Calculations with WC in GPAW 26.7.0 gave the band gaps of 11 crystals of three elements, which are listed here. Prior to these calculations, the structures were relaxed with r2SCAN. No calculation is involved in the mean atomic mass, which is determined by the formula.

| crystal | band gap (eV) | mean atomic mass (u) |
|---|---|---|
| Si2SnO6 (C2) | 3.407 | 30.1 |
| Ca4ZnBi (P4mm) | 0.000 | 72.4 |
| AlAsO4 (I-4) | 4.727 | 27.7 |
| TiRu5W4 (P4/mmm) | 0.000 | 128.9 |
| MgZrO3 (P4mm) | 2.345 | 32.7 |
| TaNb3As4 (Cm) | 0.000 | 94.9 |
| HfNb4N5 (C2/m) | 0.000 | 62.0 |
| Mg2As2O7 (C2/m) | 3.484 | 28.2 |
| In2AsP (P-4m2) | 0.000 | 83.9 |
| In4SiO8 (C2/m) | 1.170 | 47.3 |
| TaGaO4 (C2/m) | 4.149 | 52.4 |

The mean band gap is 3.214 eV among the 6 crystals that contain oxygen and 0.000 eV among the others. Crystals with a higher mean atomic mass tend to have a smaller band gap. TaGaO4 and Si2SnO6 run against this tendency: TaGaO4 has the higher mean atomic mass (52.4 u against 30.1 u), yet its band gap is larger (4.149 eV against 3.407 eV).